### Densities of states near the Fermi level of crystals that contain gold

The 8 crystals that contain gold in the table are listed with their densities of states near the Fermi level. These were obtained from calculations with PBEsol in VASP. Before these calculations, the structures were relaxed with PBE. The column of mean atomic mass is derived from the formula and is not a result of the calculations.

```
crystal             mean atomic mass (u)  DOS within 0.2 eV of the Fermi level (states/eV per atom)
Ag3Au3Sn2 (R-3m)                   144.0                                                      0.260
Cu3AgAu2Sn2 (Amm2)                 116.2                                                      0.271
Au4SiPbP4 (Amm2)                   114.7                                                      0.315
Au4SnPbP4 (Amm2)                   123.8                                                      0.341
Cd2CuAuPb2 (F222)                  150.0                                                      0.350
CdAu2Pt2Ge (P-6m2)                 161.5                                                      0.399
CdNi2Au2Ge (P-6m2)                 116.1                                                      0.629
Co2Au3 (R-3m)                      141.8                                                      1.167
```

In the table, Co2Au3 has the highest density of states near the Fermi level, at 1.167 states/eV per atom, and Ag3Au3Sn2 has the lowest density of states near the Fermi level, at 0.260 states/eV per atom. No clear connection between the mean atomic mass and the density of states near the Fermi level can be seen here. Averaged over the 3 crystals that contain tin, the density of states near the Fermi level is 0.291 states/eV per atom. Averaged over the others, it is 0.572 states/eV per atom.